The table lists 12 films that contain silver. For each, it gives the work function, mean nearest-neighbour distance and surface energy. The values were calculated with PBE in VASP.

| crystal | crystal structure | film | work function (eV) | mean nearest-neighbour distance (Å) | surface energy (J/m²) |
|---|---|---|---|---|---|
| LiMg2Ag(110) | Heusler | 7.1 Å | 3.8 | 2.847 | 0.793 |
| Al3CoNiAg(11-20) | P3m1 | 4.2 Å | 4.6 | 2.485 | 1.282 |
| MgAg2(110) | C2/m | 5.9 Å | 3.9 | 2.801 | 0.825 |
| AgW2(11-20) | CdI2 type | 9.3 Å | 4.9 | 2.660 | 2.197 |
| AlAg(11-20) | R-3m | 7.4 Å | 4.4 | 2.758 | 0.788 |
| AgAu(10-10) | R-3m | 5.9 Å | 4.8 | 2.844 | 0.854 |
| InAgAu3(11-20) | P3m1 | 6.9 Å | 4.6 | 2.779 | 0.651 |
| CdAg2(001) | Immm | 9.0 Å | 4.2 | 2.888 | 0.823 |
| CrAgO2(10-10) | R-3m | 5.2 Å | 4.5 | 1.924 | 1.334 |
| Al3Ag(111) | Cu3Au type | 9.4 Å | 4.1 | 2.857 | 0.566 |
| NiCuAgSn(100) | Pmn2_1 | 6.7 Å | 4.6 | 2.669 | 0.895 |
| Ag2Au(10-11) | CdI2 type | 9.6 Å | 4.6 | 2.896 | 0.736 |

Mean nearest-neighbour distance and surface energy tended to move in opposite directions. A larger mean nearest-neighbour distance usually came with a lower surface energy. An exception appeared with CdAg2(001). Its mean nearest-neighbour distance of 2.888 Å exceeded the 2.779 Å of InAgAu3(11-20). Its surface energy of 0.823 J/m² was nonetheless higher than that of InAgAu3(11-20), which was 0.651 J/m².

The same happened with AgAu(10-10) and AlAg(11-20). AgAu(10-10) had a larger mean nearest-neighbour distance (2.844 Å for AgAu(10-10), 2.758 Å for AlAg(11-20)). But its surface energy was higher, at 0.854 J/m² compared with 0.788 J/m². AgW2(11-20) had the highest surface energy in the table, 2.197 J/m². Al3Ag(111) had the lowest, 0.566 J/m².